## Comparison of films that contain oxygen by ionisation energy, electron affinity and band gap

Calculated values of ionisation energy, electron affinity and band gap for 6 films that contain oxygen are collected in the table. All calculations used revPBE and were run in SIESTA. Structural relaxation preceded these calculations and used r2SCAN.

| crystal | crystal structure | film | ionisation energy (eV) | electron affinity (eV) | band gap (eV) |
|---|---|---|---|---|---|
| CdSnO3(11-20) | R-3 | 11.0 Å | 6.438 | 5.3 | 1.2 |
| ZrSO(100) | P4/nmm | 10.7 Å | 5.594 | 4.1 | 1.5 |
| Sc2TaNbO8(001) | Immm | 10.3 Å | 6.640 | 4.6 | 2.0 |
| HfSnO4(110) | I4_1md | 7.3 Å | 7.437 | 5.0 | 2.4 |
| Na3PN2O6(010) | Imm2 | 5.2 Å | 4.752 | 2.3 | 2.5 |
| NbAlO4(010) | Pbcn | 11.3 Å | 6.513 | 3.8 | 2.7 |

- The electron affinity broadly decreases as the band gap increases across the table.
- Compared with ZrSO(100), HfSnO4(110) has a larger band gap (2.4 eV against 1.5 eV) but a larger electron affinity (5.0 eV against 4.1 eV), contrary to the trend.
- The band gap ranges from 1.2 eV for CdSnO3(11-20) to 2.7 eV for NbAlO4(010).